Listed here are the mean nearest-neighbour distance and maximum atomic spin moment of 9 films with (100) faces, as obtained from PBEsol calculations run in GPAW 26.7.0.

| crystal | crystal structure | film | mean nearest-neighbour distance (Å) | max. spin moment of an atom (μB) |
|---|---|---|---|---|
| RbMnSb(100) | P4/nmm | 9.2 Å | 2.900 | 3.533 |
| Mn2CuSn(100) | Ama2 | 6.4 Å | 2.590 | 3.165 |
| Mn2Ga5(100) | P4/mbm | 8.7 Å | 2.548 | 2.726 |
| YMnSi(100) | P4/nmm | 7.7 Å | 2.484 | 2.183 |
| LaFeGe3(100) | I4mm | 8.6 Å | 2.482 | 1.962 |
| MnTeS(100) | Pca2_1 | 5.9 Å | 2.352 | 3.111 |
| Co2C(100) | Pnnm | 6.5 Å | 1.863 | 0.819 |
| VMnO4(100) | Cmmm | 12.6 Å | 1.829 | 2.588 |
| AlFeF5(100) | Immm | 9.0 Å | 1.819 | 3.595 |

In this table, the maximum atomic spin moment and the mean nearest-neighbour distance show no clear relation. Compare RbMnSb(100) and AlFeF5(100). Their maximum atomic spin moment is close (3.533 μB against 3.595 μB), their mean nearest-neighbour distance is not (2.900 Å against 1.819 Å).